Computed minimum direct gap, layer spacing and mean nearest-neighbour distance across sheets that contain bromine

For 9 sheets that contain bromine, we calculated the minimum direct gap, layer spacing and mean nearest-neighbour distance with r2SCAN+D3(BJ) as implemented in VASP 6.6.1.

| crystal | form | minimum direct gap (eV) | layer spacing (Å) | mean nearest-neighbour distance (Å) |
|---|---|---|---|---|
| BiBrO | 3 layers | 2.9 | 8.2498 | 2.610 |
| Bi2BrClO2 | 2 layers | 3.3 | 7.9267 | 2.584 |
| Zn2PBr | 2 layers | 0.4 | 6.8682 | 2.353 |
| BiBr3 | 2 layers | 3.3 | 6.4647 | 2.877 |
| CdBr2 | 2 layers | 3.7 | 6.3514 | 2.788 |
| InBr3 | 3 layers | 3.3 | 6.3485 | 2.692 |
| AuBr | 3 layers | 2.0 | 6.3228 | 2.477 |
| Cd3Br4Cl2 | 2 layers | 3.9 | 6.2460 | 2.710 |
| TiPBr | 2 layers | 1.0 | 6.0991 | 2.493 |

The minimum direct gap mostly increases with the mean nearest-neighbour distance, so a larger mean nearest-neighbour distance usually means a larger minimum direct gap. A departure from this pattern appears for BiBr3 and Cd3Br4Cl2. The mean nearest-neighbour distance is larger for BiBr3 (2.877 Å) than for Cd3Br4Cl2 (2.710 Å), yet the minimum direct gap is smaller for BiBr3 (3.3 eV) than for Cd3Br4Cl2 (3.9 eV).